For 15 crystals that contain iron, the table lists mean nearest-neighbour distance and density. These are calculated values, obtained with SevenNet-0 in SevenNet. The mean atomic mass isn't a calculated result, of course: it follows directly from the formula.

```
crystal             mean nearest-neighbour distance (Å)  mean atomic mass (u)  density (g/cm³)
FeSn2 (I4/mcm)                                   2.7339                 97.75            8.719
CrGa2Fe (P4/mmm)                                 2.5401                 61.82            8.026
Al3FeCo4 (Im-3m)                                 2.4869                 46.57            6.531
VAlFeCo (F-43m)                                  2.4817                 48.18            6.799
Fe2Ni5Cu (Pmmm)                                  2.4776                 58.59            8.699
ZrFe3Mo3Si6 (Cmm2)                               2.4765                 55.01            6.375
Mn2FeNi (P4/mmm)                                 2.4746                 56.10            7.878
Fe2Si (P-3m1)                                    2.3844                 46.59            7.190
MnGaFeAs (P2_1)                                  2.3683                 63.86            7.963
Cr2FeS4 (spinel)                                 2.2692                 41.15            4.047
FeCoNi2B2 (Fmm2)                                 2.1232                 42.30            7.962
ZnFe4NiO8 (R3m)                                  1.9799                 33.96            5.124
GaFeF5 (Immm)                                    1.9114                 31.51            3.932
FeAsO3 (R3m)                                     1.8682                 35.75            4.271
FeN (zinc blende)                                1.8317                 34.93            6.130
```

Broadly, the larger the mean nearest-neighbour distance, the higher the mean atomic mass, though the rule is not strict. Al3FeCo4 goes against this: its mean nearest-neighbour distance is larger than that of MnGaFeAs (2.4869 Å against 2.3683 Å), yet its mean atomic mass is lower (46.57 u against 63.86 u). The mean nearest-neighbour distance is largest for FeSn2, at 2.7339 Å, and smallest for FeN, at 1.8317 Å.

These results don't show whether each crystal can be made, and a few of them have only ever existed on paper.